# Point defects in crystals that contain carbon compared by outward shift of the neighbours, maximum shift of a host atom and defect formation energy

The outward shift of the neighbours, maximum shift of a host atom and defect formation energy listed here for 13 point defects in crystals that contain carbon are calculated values (PET-OMat-S, UPET 0.3.1).

| crystal | crystal structure | defect | mean outward shift of neighbours (Å) | max. shift of a host atom (Å) | defect formation energy (eV) |
|---|---|---|---|---|---|
| CaMgC4 | Cm | C vacancy (site 4 of 4), cell of 23 atoms | -0.78 | 0.781 | 2.831 |
| TaWSi2C4 | P3m1 | C vacancy (next to 3 Ta and 1 W), cell of 31 atoms | -0.21 | 0.241 | 0.253 |
| SiC | zinc blende | C-on-Si antisite, cell of 54 atoms | -0.20 | 0.202 | 3.006 |
| Zr2NbMoC4 | C2/m | Zr-on-Nb antisite, cell of 32 atoms | 0.04 | 0.039 | -0.560 |
| CrMoCN | Pmm2 | Mo-on-Cr antisite, cell of 32 atoms | 0.04 | 0.042 | 0.013 |
| TiTaNbC3 | I4mm | Ti vacancy, cell of 29 atoms | 0.05 | 0.061 | 5.444 |
| Zr3CN2 | P-3m1 | N vacancy, cell of 23 atoms | 0.06 | 0.062 | 3.349 |
| ZrHf2CN2 | Imm2 | C vacancy, cell of 29 atoms | 0.08 | 0.093 | 2.063 |
| Zr2TaC2N | I4/mmm | N vacancy, cell of 29 atoms | 0.08 | 0.141 | 2.140 |
| Zr2Hf3C2N3 | Cm | C vacancy (next to 5 Hf and 1 Zr), cell of 29 atoms | 0.08 | 0.090 | 2.061 |
| ZrHfC2 | R-3m | Hf vacancy, cell of 31 atoms | 0.11 | 0.107 | 9.353 |
| NbC | I4/mmm | C vacancy, +1.6% biaxial strain in the (001) plane, cell of 31 atoms | 0.11 | 0.115 | -0.144 |
| GeSiC2 | P-4m2 | Ge-on-C antisite (next to 2 Ge and 2 Si), cell of 32 atoms | 0.26 | 0.264 | 3.570 |

The outward shift of the neighbours ranges from -0.78 Å for the C vacancy in CaMgC4 to 0.26 Å for the Ge-on-C antisite in GeSiC2. No consistent trend links defect formation energy and outward shift of the neighbours in these data.

All defects are neutral. Defect energies refer to exchange of atoms with the pure elements.